Distance to the site's neighbours and change in volume per atom for a set of point defects in crystals that contain selenium

The table lists distance to the site's neighbours and change in volume per atom for 12 point defects in crystals that contain selenium. All values were calculated with PBEsol in VASP.

| crystal | crystal structure | defect | mean distance to neighbours (Å) | change in volume (%) |
|---|---|---|---|---|
| PdSeO4 | C2/c | 25% Ag | 2.1436 | -0.670 |
| ZnCdSeS | Pmm2 | Al-doped, cell of 32 atoms | 2.3671 | -0.097 |
| Zn2Cd2SeS3 | P3m1 | 8.33% P | 2.4234 | -0.068 |
| CaCu2SnSe4 | I-4 | Zn-doped, cell of 32 atoms | 2.4734 | 1.423 |
| PtTeSe | P3m1 | As-doped, cell of 27 atoms | 2.5610 | -0.664 |
| GaCuSe2 | I-42d | In-doped, cell of 32 atoms | 2.5872 | 1.447 |
| Cd3HgSeS3 | P3m1 | 16.7% In | 2.6633 | 2.129 |
| Cd5Se2S3 | R3m | 16.7% Cl | 2.7555 | 2.572 |
| SnPb5Se3S3 | Cm | P-doped, cell of 24 atoms | 2.8721 | -1.123 |
| Cd3Se2S | P3m1 | 25% Br | 2.8742 | 4.066 |
| Zn5TeSe4 | I-4m2 | 10% Sb | 2.8970 | 4.173 |
| NaMo3Se3 | P6_3/m | Ca-doped, cell of 28 atoms | 3.2799 | -2.279 |

The largest distance to the site's neighbours is found for Ca-doped NaMo3Se3, with 3.2799 Å. The smallest is found for PdSeO4 with 25% Ag, with 2.1436 Å. In this table the distance to the site's neighbours and the change in volume per atom show no clear relation. P-doped SnPb5Se3S3 and Zn5TeSe4 with 10% Sb have nearly the same distance to the site's neighbours, 2.8721 Å and 2.8970 Å. Their changes in volume per atom differ clearly: -1.123 % against 4.173 %.